## Table of mean nearest-neighbour distance and density for crystals of space group P-4m2

The mean nearest-neighbour distance and density shown here for 21 crystals of space group P-4m2 come from PET-OMat-S calculations run in UPET 0.3.1. Unlike the other columns, the mean atomic mass is simply worked out from each formula.

| crystal | mean atomic mass (u) | mean nearest-neighbour distance (Å) | density (g/cm³) |
|---|---|---|---|
| Ca2Pb3Sb3 | 133.4 | 3.404 | 7.53 |
| Ca2AgAuSb4 | 109.0 | 3.050 | 7.11 |
| ZrSnTe4 | 120.1 | 2.973 | 6.14 |
| AlGa7Sb8 | 93.1 | 2.692 | 5.14 |
| ScTaFe3Pt3 | 122.3 | 2.689 | 13.83 |
| TaCo3Ru3Mo | 94.6 | 2.653 | 11.88 |
| Cd4TeSeS2 | 90.0 | 2.640 | 5.08 |
| Ti2CoIrSb2 | 98.4 | 2.589 | 8.87 |
| AlInAs2 | 72.9 | 2.542 | 4.59 |
| MnFeNi3Cu3 | 59.7 | 2.528 | 8.51 |
| Li2Zn2AsP | 41.8 | 2.524 | 4.12 |
| Ga2SbP | 73.0 | 2.498 | 4.80 |
| MnAl2ReSi2 | 58.5 | 2.483 | 6.40 |
| AlCo2SiGe2 | 53.0 | 2.413 | 6.09 |
| AgGaS2 | 60.4 | 2.386 | 4.55 |
| Si7C | 26.1 | 2.226 | 2.47 |
| AlIn5N6 | 57.1 | 2.122 | 6.30 |
| CdCo3O4 | 44.2 | 2.030 | 5.50 |
| Ti3VO8 | 26.9 | 1.947 | 3.82 |
| WSiC2 | 59.0 | 1.943 | 8.27 |
| FeCoN2 | 35.7 | 1.825 | 6.23 |

The mean atomic mass and the mean nearest-neighbour distance mostly move together, so a higher mean atomic mass usually means a larger mean nearest-neighbour distance. Not every pair fits. The mean atomic mass of WSiC2 is higher than that of Li2Zn2AsP (59.0 u against 41.8 u), and still the mean nearest-neighbour distance of WSiC2 is smaller (1.943 Å against 2.524 Å). The largest mean nearest-neighbour distance in the table belongs to Ca2Pb3Sb3, at 3.404 Å, and the smallest mean nearest-neighbour distance belongs to FeCoN2, at 1.825 Å.